We calculated the ionisation energy and surface energy of 10 films with (100) faces that contain oxygen. The method was PBE, and the runs were done in VASP.

```
crystal,crystal structure,film,ionisation energy (eV),surface energy (J/m²)
In3Cu5O4(100),P2,4.5 Å,4.25,0.395
SiGeO4(100),P2_1,4.4 Å,8.33,0.447
VMnO4(100),Pmn2_1,8.6 Å,5.71,0.579
HfGeO4(100),Cmmm,6.6 Å,8.05,0.613
SnO2(100),I4/m,5.4 Å,6.88,0.840
LaAl2BiO6(100),I-42m,5.4 Å,5.09,0.869
SiO2(100),I4_1/amd,5.3 Å,6.88,1.143
HfO2(100),Pca2_1,13.2 Å,7.03,1.173
GeSnO4(100),Pmn2_1,9.3 Å,6.64,1.465
SiGeN2O(100),P2_1,4.8 Å,6.87,1.565
```

Put the ionisation energy next to the surface energy. No clear pattern shows up in this set. Group the crystals. The 4 that contain germanium have a mean ionisation energy of 7.47 eV. The remaining ones have a mean of 5.97 eV.